Table of distance to the site's neighbours and change in volume per atom for point defects in crystals that contain arsenic

The distance to the site's neighbours and change in volume per atom given here for 11 point defects in crystals that contain arsenic come from PET-OMat-S calculations in UPET 0.3.1.

```
crystal        crystal structure                                            defect  mean distance to neighbours (Å)  change in volume (%)
NaSrAs                     P-62m                        Te-doped, cell of 27 atoms                             3.22                  2.37
Mg3As2                     P-3m1                        Te-doped, cell of 30 atoms                             3.00                  2.35
Ga3AlAs4                      Cm                                          12.5% Se                             2.61                  2.10
SrMg2As2                   P-3m1  16.7% In, −3% biaxial strain in the (0001) plane                             2.74                  1.57
CoAs                        Pnma                        Sn-doped, cell of 32 atoms                             2.54                  1.51
In4Sb3As                   P-43m                                          12.5% Sn                             2.87                  1.23
Fe2PbAs2H2O10               C2/m                                          16.7% Pt                             2.04                  0.65
Al3Ga2As3P2                   Cm                                           12.5% S                             2.48                  0.07
InAs                    wurtzite                                          6.25% Si                             2.60                 -0.35
Al5GaAs6                    Pmm2                         S-doped, cell of 48 atoms                             2.51                 -0.37
AlGa5As6                    C222                        Fe-doped, cell of 24 atoms                             2.41                 -0.78
```

The change in volume per atom ranges from -0.78 % for Fe-doped AlGa5As6 to 2.37 % for Te-doped NaSrAs. As a rule, the change in volume per atom is larger where the distance to the site's neighbours is larger.

The tendency fails for S-doped Al5GaAs6 compared with Fe2PbAs2H2O10 with 16.7% Pt: distance to the site's neighbours 2.51 Å against 2.04 Å, yet change in volume per atom -0.37 % against 0.65 %, so its change in volume per atom is smaller despite its larger distance to the site's neighbours. Crystals that contain gallium (4 in the table) average 0.26 % in change in volume per atom, the remaining ones 1.33 %. Sn-doped CoAs and S-doped Al5GaAs6 are close in distance to the site's neighbours, at 2.54 Å and 2.51 Å, yet far apart in change in volume per atom, at 1.51 % and -0.37 %.